### Shear modulus, elastic constant C12 and Debye temperature of crystals that contain nitrogen

Calculations with PET-OMat-S in UPET gave the shear modulus, elastic constant C12 and Debye temperature listed here for 10 crystals that contain nitrogen.

\begin{tabular}{lrrr}
\hline
crystal & shear modulus (GPa) & C12 (GPa) & elastic Debye temperature (K) \\
\hline
NbVN2 (P3m1) & 30.19 & 188.69 & 334 \\
CrRuN2 (P3m1) & 33.43 & 182.99 & 336 \\
Al4InP4N (R3m) & 29.99 & 74.64 & 389 \\
Zr3Hf3N8 (R-3m) & 72.60 & 153.80 & 420 \\
Y2ScGaN4 (R-3m) & 62.57 & 125.10 & 474 \\
ZrNb6N7 (R-3m) & 90.35 & 188.72 & 505 \\
Mg4OsN4 (P-43m) & 65.83 & 77.57 & 517 \\
ScInN2 (P4/nmm) & 108.29 & 63.69 & 592 \\
AlBAsN (P3m1) & 95.48 & 64.23 & 678 \\
AlBPN (P3m1) & 102.62 & 71.11 & 858 \\
\hline
\end{tabular}

- At 188.72 GPa, the elastic constant C12 of ZrNb6N7 is the highest in the table. The lowest is that of ScInN2, at 63.69 GPa.
- Where the elastic constant C12 is higher, the Debye temperature is mostly lower.
- ZrNb6N7 departs from this pattern relative to Al4InP4N. Its elastic constant C12 is higher, 188.72 GPa against 74.64 GPa, while its Debye temperature is higher, 505 K against 389 K.
- The same holds for AlBPN and ScInN2: although the elastic constant C12 of AlBPN is higher, at 71.11 GPa against 63.69 GPa for ScInN2, the Debye temperature of AlBPN is higher, at 858 K against 592 K.
- Averaged over the 3 crystals that contain aluminium, the elastic constant C12 is 69.99 GPa. For the rest it is 140.08 GPa.

Not all crystals listed here are known to be makeable, and calculations of this kind cannot show it. Some exist only on paper.